### Calculated lattice parameter a, formation energy and Fermi velocity across crystals of space group P4/mmm that contain oxygen

Using r2SCAN+D3(BJ) in VASP 6.6.1, we calculated the lattice parameter a, formation energy and Fermi velocity of 6 crystals of space group P4/mmm that contain oxygen, and the results are listed below. For mean atomic mass, the formula is all that is needed, so this column is not a calculated property.

```
crystal,a (Å),formation energy (eV/atom),mean Fermi velocity (×10⁵ m/s),mean atomic mass (u)
InAuO2,4.1214,-0.379,2.647,86
GaAuO2,3.7538,-0.524,1.954,75
InAgO2,4.1183,-0.717,2.300,64
AlAuO2,3.5881,-1.263,1.892,64
ScAuO2,4.0245,-1.543,2.592,68
ScAgO2,4.0262,-1.839,2.126,46
```

The table spans lattice parameter a values from 3.5881 Å for AlAuO2 up to 4.1214 Å for InAuO2. On the whole, Fermi velocity and lattice parameter a go together here: where the Fermi velocity is higher, the lattice parameter a is usually larger too. Exceptions exist. Take ScAuO2: its Fermi velocity, 2.592 ×10⁵ m/s, is higher than that of InAgO2, 2.300 ×10⁵ m/s. Yet its lattice parameter a, 4.0245 Å, is smaller than that of InAgO2, 4.1183 Å. In the series AlAuO2 3.5881 Å, GaAuO2 3.7538 Å, InAuO2 4.1214 Å, only one element changes, moving down its group, and the lattice parameter a rises at every step.